For 7 crystals that contain oxygen we calculated the mean nearest-neighbour distances with PET-OMat-S, running UPET, and the results are summarised below. Unlike the other columns, the mean atomic mass comes straight from the formula rather than from the calculations.

| crystal | mean nearest-neighbour distance (Å) | mean atomic mass (u) |
|---|---|---|
| Ba4Br6O (P6_3mc) | 2.9945 | 95 |
| Ba2TiPbO6 (Fm-3m) | 2.2052 | 63 |
| SnO2 (P4_2/nmc) | 2.0493 | 50 |
| Mg2Zn3CdO6 (P3m1) | 2.1709 | 38 |
| Cu4SiCO6 (C2) | 1.6061 | 33 |
| MgMnO2 (C2/m) | 2.1728 | 28 |
| MgVAsO6 (Cm) | 1.7567 | 27 |

The mean atomic mass generally follows the mean nearest-neighbour distance: where one is larger, the other is usually higher. One exception is MgMnO2, whose mean nearest-neighbour distance of 2.1728 Å is larger than the 2.0493 Å of SnO2, whilst its mean atomic mass, 28 u, is lower than 50 u. The mean nearest-neighbour distance hardly separates Ba2TiPbO6 (2.2052 Å) from MgMnO2 (2.1728 Å), yet their mean atomic masses are 63 u and 28 u.